For 10 films that contain tellurium, the band gap and surface energy were calculated with PBEsol using the unnamed plane-wave code, and the results are collected in the following table.

| crystal | crystal structure | film | band gap (eV) | surface energy (J/m²) |
|---|---|---|---|---|
| Ti5Te2Se2(110) | C2/m | 13.4 Å | 0.00 | 1.4 |
| RhAsTe(001) | P2_13 | 9.2 Å | 0.00 | 1.0 |
| FeCoTe2(100) | Imm2 | 7.9 Å | 0.00 | 0.8 |
| FeSbTe(001) | P2_1/c | 5.9 Å | 0.00 | 0.7 |
| GaHgSbTe(11-20) | R3m | 6.6 Å | 0.27 | 0.3 |
| Mg2Zn3TeSe4(11-20) | R3m | 8.2 Å | 2.06 | 0.3 |
| GeSn4Te5(11-20) | R-3m | 8.8 Å | 0.37 | 0.3 |
| MgCdTe2(11-20) | P3m1 | 11.4 Å | 1.92 | 0.3 |
| GaInTe5(100) | I-4 | 11.9 Å | 0.97 | 0.2 |
| Pb4TeSe2S(110) | P4mm | 12.3 Å | 0.71 | 0.2 |

In these crystals, a larger band gap generally goes along with a lower surface energy. Comparing Mg2Zn3TeSe4(11-20) with Pb4TeSe2S(110) shows a departure from the tendency: Mg2Zn3TeSe4(11-20) has the larger band gap (2.06 eV versus 0.71 eV) but the higher surface energy (0.3 J/m² versus 0.2 J/m²).